# Density of states near the Fermi level and density of crystals of two elements

The table below lists the density of states near the Fermi level and density of 14 crystals of two elements, calculated with r2SCAN-L in VASP.

| crystal | structure | DOS within 0.2 eV of the Fermi level (states/eV per atom) | density (g/cm³) |
|---|---|---|---|
| PtGe2 | Pnnm | 0.38 | 10.4 |
| Al2Cu | I4/mcm | 0.34 | 4.5 |
| WN | WC type | 0.54 | 15.9 |
| Ta3Pt | Pm-3n | 1.16 | 17.6 |
| AlSb | NiAs type | 0.35 | 5.3 |
| VMo | Cmmm | 0.93 | 8.4 |
| LaMg3 | Fm-3m | 0.47 | 3.4 |
| CoSi2 | fluorite | 0.35 | 5.1 |
| Re3Sn | Pm-3n | 1.06 | 17.4 |
| PdTe | NiAs type | 0.56 | 8.8 |
| PtW3 | Pm-3n | 0.93 | 19.4 |
| Hf3Pt | Pm-3n | 1.11 | 15.5 |
| TaRu | Cmmm | 0.87 | 14.7 |
| Ga3Cu2 | P-3m1 | 0.38 | 7.3 |

The density of states near the Fermi level ranges from 0.34 states/eV per atom for Al2Cu to 1.16 states/eV per atom for Ta3Pt. On the whole, the density is higher where the density of states near the Fermi level is higher. Compare VMo with WN: VMo has the higher density of states near the Fermi level (0.93 states/eV per atom against 0.54 states/eV per atom) but the lower density (8.4 g/cm³ against 15.9 g/cm³). Averaged over the 4 crystals that contain platinum, the density of states near the Fermi level is 0.90 states/eV per atom. The remaining crystals average 0.58 states/eV per atom.